For 11 crystals of four elements, we calculated the Poisson's ratio, maximum zone-centre phonon frequency without LO shift, minimum optical phonon frequency and elastic constant C44 with PET-MAD-S 1.6, using UPET. The results are collected in the table below.

| crystal | Poisson's ratio | max. phonon at Γ, no LO shift (cm⁻¹) | min. optical phonon at Γ (cm⁻¹) | C44 (GPa) |
|---|---|---|---|---|
| Zn2Cd3HgS6 (P3m1) | 0.37 | 337 | 21.7 | 15.66 |
| SrAgSeBr (P4/nmm) | 0.34 | 176 | 24.6 | 11.96 |
| In3AgSb2Te2 (P-4m2) | 0.34 | 179 | 26.6 | 18.04 |
| In2CuSbS2 (I-4m2) | 0.34 | 286 | 34.6 | 27.86 |
| Na2InBr2Cl (P3m1) | 0.29 | 198 | 37.2 | 14.88 |
| Ga3InSb2P2 (R3m) | 0.26 | 349 | 43.3 | 30.36 |
| TiTa2Nb2Ru5 (P4/mmm) | 0.37 | 231 | 44.1 | 66.16 |
| LiAl2AgSe4 (I-4) | 0.31 | 365 | 50.8 | 27.60 |
| Li2CdSiSe4 (I-4) | 0.30 | 404 | 60.3 | 22.92 |
| Ta2NbCN2 (P-6m2) | 0.23 | 699 | 100.6 | 150.08 |
| Ti3VAl2N2 (P3m1) | 0.18 | 594 | 106.8 | 135.28 |

The highest maximum zone-centre phonon frequency without LO shift in the table belongs to Ta2NbCN2 (699 cm⁻¹), and the lowest to SrAgSeBr (176 cm⁻¹). Crystals with a higher maximum zone-centre phonon frequency without LO shift tend to have a higher minimum optical phonon frequency as well, although the trend is not strict. Zn2Cd3HgS6 runs against this trend. Its maximum zone-centre phonon frequency without LO shift is higher than that of Na2InBr2Cl (337 cm⁻¹ against 198 cm⁻¹), yet its minimum optical phonon frequency is lower (21.7 cm⁻¹ against 37.2 cm⁻¹). Averaged over the 4 crystals that contain indium, the maximum zone-centre phonon frequency without LO shift is 253 cm⁻¹. For the remaining crystals, the average is 401 cm⁻¹. Calculations of this kind do not show whether all of these crystals can be made, and some of them exist only on paper.